### Cobalt-doped crystals and their calculated distance to the site's neighbours, change in volume per atom and density of states near the Fermi level

All distance to the site's neighbours, change in volume per atom and density of states near the Fermi level values for the 10 cobalt-doped crystals below were calculated in VASP at the r2SCAN level.

```
crystal	crystal structure	defect	mean distance to neighbours (Å)	change in volume (%)	DOS within 0.4 eV of the Fermi level (states/eV per atom)
Zr2Fe	I4/mcm	Co-doped, cell of 24 atoms	2.7384	0.0	1.0
IrRu5	R32	Co-doped, cell of 24 atoms	2.6490	-1.1	0.8
YIr2	cubic Laves	Co-doped, cell of 24 atoms	2.5924	-1.1	0.7
Ti2VN3	I4/mmm	Co-doped, cell of 30 atoms	2.0944	-0.1	0.5
YRh2Si2	I4/mmm	Co-doped, cell of 25 atoms	2.3159	-1.0	0.4
LiPd2Sn	Heusler	Co-doped, cell of 32 atoms	2.6799	-0.5	0.4
Al5Ni2	P6_3/mmc	Co-doped, cell of 28 atoms	2.4180	-0.3	0.3
TiNiSi4	P4/mmm	Co-doped, cell of 24 atoms	2.3128	0.0	0.3
NiPtSi2	P4mm	Co-doped, cell of 32 atoms	2.3494	-1.9	0.2
AlIr	CsCl type	Co-doped, cell of 32 atoms	2.5305	-0.7	0.2
```

Across these entries, the change in volume per atom does not follow the density of states near the Fermi level in any recognizable way.